The table lists the substitution energy, change in volume per atom and distance to the site's neighbours of 9 silicon-doped crystals that contain germanium, calculated with PET-MAD-S 1.6 in UPET.

```
crystal     crystal structure                      defect  substitution energy (eV)  change in volume (%)  mean distance to neighbours (Å)
ZnGeP2                  P-4m2  Si-doped, cell of 32 atoms                       1.2                  0.41                            2.365
AlCuGe2P4                 I-4  Si-doped, cell of 32 atoms                       1.2                 -0.65                            2.299
Li4ZnAg2Ge                R3m  Si-doped, cell of 32 atoms                       0.2                 -0.72                            2.651
YAl2Ge2                 P-3m1  Si-doped, cell of 30 atoms                       0.2                 -0.32                            2.511
Ti4AlGeC2               P-6m2  Si-doped, cell of 32 atoms                       0.1                 -0.43                            2.891
ZnCu2GeTe4              I-42m  Si-doped, cell of 32 atoms                       0.0                 -0.58                            2.569
Ge3C                     P3m1  Si-doped, cell of 32 atoms                      -0.2                 -0.47                            2.322
Pd2Ge                   P-62m  Si-doped, cell of 27 atoms                      -0.4                 -0.55                            2.560
PdIrGe                 P4/nmm  Si-doped, cell of 24 atoms                      -0.9                 -0.57                            2.373
```

In this table, the distance to the site's neighbours and the substitution energy show no clear relation. Si-doped AlCuGe2P4 and Si-doped Ge3C have nearly the same distance to the site's neighbours (2.299 Å and 2.322 Å) but clearly different values of the substitution energy (1.2 eV and -0.2 eV). Si-doped AlCuGe2P4 marks the lower end of the distance to the site's neighbours values with 2.299 Å, and Si-doped Ti4AlGeC2 the upper end with 2.891 Å. The defect energies refer to neutral defects, with atoms exchanged with the pure elements.